How crystals of space group Pm compare in volume per atom and density

What follows are the calculated volume per atom and density of 9 crystals of space group Pm. The method was PBEsol, and the program was VASP 6.6.1. The mean atomic mass comes from the formula alone, not from the calculations.

\begin{tabular}{lrrr}
\hline
crystal & volume per atom (Å³) & mean atomic mass (u) & density (g/cm³) \\
\hline
Ca2BrCl3 & 28.5 & 44 & 2.6 \\
Ta3NbSe10 & 27.5 & 102 & 6.1 \\
Mg3CdSe2S2 & 24.8 & 51 & 3.4 \\
Pt4Te2Se3S3 & 20.5 & 114 & 9.2 \\
Cu3Ag9Sn4 & 17.1 & 102 & 9.9 \\
PdPtSiGe & 15.4 & 101 & 10.9 \\
NiPdSiGe & 13.8 & 66 & 8.0 \\
CoPd & 12.7 & 83 & 10.8 \\
Ni2IrSi2Ge & 12.6 & 73 & 9.6 \\
\hline
\end{tabular}

The volume per atom is largest for Ca2BrCl3 (28.5 Å³) and smallest for Ni2IrSi2Ge (12.6 Å³). As a rule, the volume per atom is smaller where the density is higher. PdPtSiGe and Ni2IrSi2Ge go against this tendency. PdPtSiGe has the higher density, 10.9 g/cm³ against 9.6 g/cm³. Yet its volume per atom is larger, 15.4 Å³ against 12.6 Å³. PdPtSiGe spreads its atoms more loosely than Ni2IrSi2Ge does. Its density is nevertheless higher. This comes entirely from heavier atoms: 101 u on average for PdPtSiGe, against 73 u for Ni2IrSi2Ge. Density is mean atomic mass over volume per atom, and here the mass wins. The 3 crystals that contain germanium have a mean volume per atom of 13.9 Å³. The others average 21.9 Å³.